**Calculated gap between filled and empty levels, maximum shift of a host atom, outward shift of the neighbours and defect formation energy of point defects in crystals that contain tellurium**

To get a feel for how such data can be read, we start from a table of 8 point defects in crystals that contain tellurium. Their gap between filled and empty levels, maximum shift of a host atom, outward shift of the neighbours and defect formation energy were calculated with PBEsol in the unnamed plane-wave code.

| crystal | crystal structure | defect | gap between filled and empty levels (eV) | max. shift of a host atom (Å) | mean outward shift of neighbours (Å) | defect formation energy (eV) |
|---|---|---|---|---|---|---|
| MgZn6Te7 | R3m | Te vacancy (site 3 of 7), cell of 41 atoms | 0.978 | 0.9 | -0.39 | 3.2 |
| Zn2CdTe2S | Cm | Te vacancy (next to 1 Cd and 3 Zn), cell of 35 atoms | 1.044 | 1.4 | -0.17 | 2.8 |
| Cd3TeSe2 | Cmc2_1 | Te vacancy, cell of 35 atoms | 1.145 | 1.1 | -0.38 | 2.6 |
| ZnIn2Te4 | I-4 | In vacancy (site 2 of 2), cell of 34 atoms | 0.135 | 1.0 | -0.66 | 2.3 |
| CsGdCdTe3 | Cmcm | Te vacancy (3-fold site), cell of 35 atoms | 0.536 | 0.8 | -0.16 | 2.2 |
| HgCdTe2 | P3m1 | Cd vacancy, cell of 35 atoms | 0.000 | 0.3 | -0.29 | 2.1 |
| Mg2Zn4Te5Se | P3m1 | Zn-on-Mg antisite (site 1 of 2), cell of 36 atoms | 0.804 | 0.2 | -0.12 | 0.8 |
| Cd2TeSe | Cm | Se-on-Te antisite (site 1 of 3), cell of 24 atoms | 0.278 | 0.2 | -0.12 | -0.3 |

The defect formation energy and the maximum shift of a host atom generally go up together here: where the defect formation energy is higher, the maximum shift of a host atom is usually larger too. Not every pair follows the trend, however. The Te vacancy in MgZn6Te7 has a higher defect formation energy than the Te vacancy in Cd3TeSe2, with 3.2 eV compared with 2.6 eV, but its maximum shift of a host atom of 0.9 Å is smaller than the 1.1 Å of the Te vacancy in Cd3TeSe2.

All defects here are neutral, and their energies refer to atoms exchanged with the pure elements.